## Crystals of two elements and their minimum direct gaps

Here we collect the minimum direct gaps of 12 crystals of two elements. The values come from calculations with LDA, run in PySCF 2.15.1. Before these calculations, the structures were relaxed with a different method, rev-vdW-DF2. The column for mean atomic mass does not come from the calculations. It is taken from the formula.

| crystal | minimum direct gap (eV) | mean atomic mass (u) |
|---|---|---|
| HgS (P3_221) | 1.202 | 116.3 |
| GeS (R3m) | 0.454 | 52.3 |
| SiC (zinc blende) | 4.564 | 20.0 |
| MoSe2 (P6_3/mmc) | 1.424 | 84.6 |
| ZnS (P6_222) | 1.437 | 48.7 |
| PbBr2 (P6_3mc) | 2.360 | 122.3 |
| CdS (P3_221) | 0.888 | 72.2 |
| SiC (wurtzite) | 3.913 | 20.0 |
| PbCl2 (P6_3mc) | 2.798 | 92.7 |
| GaN (P6_3/mmc) | 1.698 | 41.9 |
| GeI2 (CdI2 type) | 1.912 | 108.8 |
| PbI2 (P6_3mc) | 2.034 | 153.7 |

Knowing the mean atomic mass of a crystal here says little about its minimum direct gap. In the series PbCl2 2.798 eV, PbBr2 2.360 eV, PbI2 2.034 eV, one element moves down its group. The minimum direct gap decreases with each step. Crystals that contain sulfur number 4. On average their minimum direct gap is 0.995 eV, against 2.588 eV for the others. The minimum direct gap ranges from 0.454 eV for GeS to 4.564 eV for SiC (zinc blende).